Crystals that contain selenium, with calculated shear modulus and transverse speed of sound

The table listed the shear modulus and transverse speed of sound of 7 crystals that contain selenium, calculated with AM05 in VASP.

| crystal | structure | shear modulus (GPa) | transverse speed of sound (km/s) |
|---|---|---|---|
| Be4Se3O | P-43m | 65.6 | 3.9 |
| Zn2SeS | P-4m2 | 31.7 | 2.6 |
| Mg2SeS | P-4m2 | 17.3 | 2.5 |
| Y2Se3 | P-3m1 | 13.3 | 1.6 |
| Hg2SeS | P-4m2 | 15.9 | 1.4 |
| HgSe | zinc blende | 15.3 | 1.4 |
| CuSe | zinc blende | 10.7 | 1.3 |

A higher shear modulus mostly went together with a higher transverse speed of sound. Compared with Y2Se3, Hg2SeS had a higher shear modulus, 15.9 GPa against 13.3 GPa, but a lower transverse speed of sound, 1.4 km/s against 1.6 km/s, contrary to the tendency. No crystal in the table exceeded Be4Se3O in shear modulus, which came to 65.6 GPa, and none fell below CuSe, at 10.7 GPa.